### Computed values: band gap, effective hole mass and effective electron mass of crystals that contain oxygen

Here we look at 13 crystals that contain oxygen. For each one, the table gives the band gap, effective hole mass and effective electron mass as calculated with r2SCAN using the unnamed plane-wave code.

```
crystal       structure  band gap (eV)  hole mass (mₑ)  electron mass (mₑ)
Rb2Ag2SiGeO6         C2            1.9            1.20                0.41
ZrTiAl4O10         Amm2            3.6            1.12                3.89
BaCaHf2O6         I-42m            4.7            1.27                0.97
Cd5S4O            I-4m2            1.2            0.36                0.14
ZrHfSi2O8         I-4m2            5.3            2.36                2.17
Hf3SnO8            Immm            3.4            1.91                0.54
CaZn5O6            P3m1            1.3            0.97                0.24
Zn2AlGaIn2O8        R3m            2.0            1.53                0.26
LaLuIn2O6         I-42m            2.9            0.81                0.34
Sr2SiO4          I4/mmm            4.7            1.20                0.55
Zr3SnPb2O9        P-3m1            2.6            0.53                0.32
Ba3MoO6            C2/m            2.4            1.86                0.88
Sn2PbO4        P4_2/mbc            0.4            0.98                0.28
```

A quick scan shows that the band gap ranges from 0.4 eV for Sn2PbO4 up to 5.3 eV for ZrHfSi2O8. Next, compare band gap and effective electron mass. In this table, a larger band gap usually goes along with a larger effective electron mass. Exceptions do occur, such as Hf3SnO8 compared with Ba3MoO6. With 3.4 eV against 2.4 eV, Hf3SnO8 has the larger band gap, but its effective electron mass (0.54 mₑ) is smaller than that of Ba3MoO6 (0.88 mₑ). For a further exception, take CaZn5O6 and Sn2PbO4. You would expect CaZn5O6, with the larger band gap of 1.3 eV against 0.4 eV, to follow the trend. Its effective electron mass, however, is smaller: 0.24 mₑ for CaZn5O6 compared with 0.28 mₑ for Sn2PbO4. If we average separately, the 3 crystals that contain hafnium reach a mean band gap of 4.5 eV, and the rest reach 2.3 eV.